## Sheets that contain tellurium compared by effective electron mass and band gap

The table lists the effective electron mass and band gap of 7 sheets that contain tellurium. All values were calculated with LDA in GPAW. All calculations start from structures that had been relaxed with PBE+D3(BJ).

| crystal | form | electron mass (mₑ) | band gap (eV) |
|---|---|---|---|
| BiAsTeSe2 | 2 layers | 0.084 | 0.4 |
| BiSb5Te6Se3 | 2 layers | 0.086 | 0.4 |
| Bi2TeSe2 | single layer | 0.089 | 1.1 |
| Bi3SbTe3Se3 | 2 layers | 0.102 | 0.5 |
| Sb6Te8S | single layer | 0.109 | 0.7 |
| GaIn5Te2Se4 | 2 layers | 0.136 | 0.7 |
| Y2Bi2Te3Se3 | single layer | 0.157 | 1.3 |

The effective electron mass ranges from 0.084 mₑ for BiAsTeSe2 to 0.157 mₑ for Y2Bi2Te3Se3. Crystals with a larger band gap mostly have a larger effective electron mass as well. The tendency has exceptions. Compare Bi2TeSe2 with Sb6Te8S. The band gap of Bi2TeSe2 is larger, at 1.1 eV versus 0.7 eV. Its effective electron mass, at 0.089 mₑ versus 0.109 mₑ, is smaller all the same.